### Distance to the site's neighbours and maximum gap near the Fermi level calculated for point defects in crystals that contain sulfur

This table records the calculated distance to the site's neighbours and maximum gap near the Fermi level for 12 point defects in crystals that contain sulfur. All calculations were done with PBE+D3(BJ) in GPAW 26.7.0.

```
crystal     crystal structure                                                               defect  mean distance to neighbours (Å)  max. gap near the Fermi level (eV)
ZrHfSe2S2                P3m1                                           Cl-doped, cell of 24 atoms                             2.67                               0.312
Ga2SeS                  P-6m2                                           In-doped, cell of 32 atoms                             2.59                               0.991
WS2                  P6_3/mmc                                           Cl-doped, cell of 24 atoms                             2.51                               0.593
MoS2                 P6_3/mmc  P-doped, +1.5% biaxial strain in the (0001) plane, cell of 24 atoms                             2.42                               0.266
GaIn3Se3S                P3m1                                           Si-doped, cell of 32 atoms                             2.44                               0.402
BiSBr                    Pnma                                                               25% Te                             3.16                               0.827
W4SeS7                     Pm                                                              14.3% P                             2.42                               0.374
ZrHf3Se4S4               P3m1                                           Cl-doped, cell of 36 atoms                             2.69                               0.556
W2Mo2Se3S5               P3m1                                                              11.1% I                             2.78                               0.391
Sb2SeSI2               Pmc2_1                                           Bi-doped, cell of 24 atoms                             3.01                               0.527
HfSeS                      Cm                                                              16.7% N                             2.06                               0.740
HfS2                CdI2 type                      5.56% N, +3% biaxial strain in the (0001) plane                             2.06                               1.096
```

The largest maximum gap near the Fermi level in the table was found for HfS2 with 5.56% N (1.096 eV), the smallest maximum gap near the Fermi level for P-doped MoS2 (0.266 eV). Comparing the distance to the site's neighbours with the maximum gap near the Fermi level gave no clear pattern for the crystals in the table.